In the table below are the density of states near the Fermi level and substitution energy of 7 point defects in crystals that contain carbon. These values were not taken from elsewhere but calculated by us with PBEsol in ABINIT 10.8.3.

| crystal | crystal structure | defect | DOS within 0.4 eV of the Fermi level (states/eV per atom) | substitution energy (eV) |
|---|---|---|---|---|
| SiC | Pmma | Al-doped, cell of 32 atoms | 0.10 | 0.0 |
| Zr2Hf2CN3 | R3m | Bi-doped, cell of 32 atoms | 0.27 | 7.1 |
| Ta4NbC5 | C2/m | Ti-doped, cell of 30 atoms | 0.32 | -0.8 |
| VAlC2 | P3m1 | Ti-doped, +2% biaxial strain in the (0001) plane, cell of 32 atoms | 0.32 | -0.6 |
| TaNbSi2C4 | P3m1 | Ga-doped, cell of 32 atoms | 0.35 | 0.8 |
| Ti2AlC | P6_3/mmc | Ta-doped, cell of 32 atoms | 0.39 | 0.1 |
| MoSiC2 | P3m1 | Ga-doped, cell of 32 atoms | 0.40 | 1.7 |

Among these crystals, Ga-doped MoSiC2 has the highest density of states near the Fermi level, at 0.40 states/eV per atom, while Al-doped SiC has the lowest, at 0.10 states/eV per atom. Knowing the substitution energy of a crystal in this table tells us little about its density of states near the Fermi level. The defects are neutral, and their energies refer to atoms exchanged with the pure elements.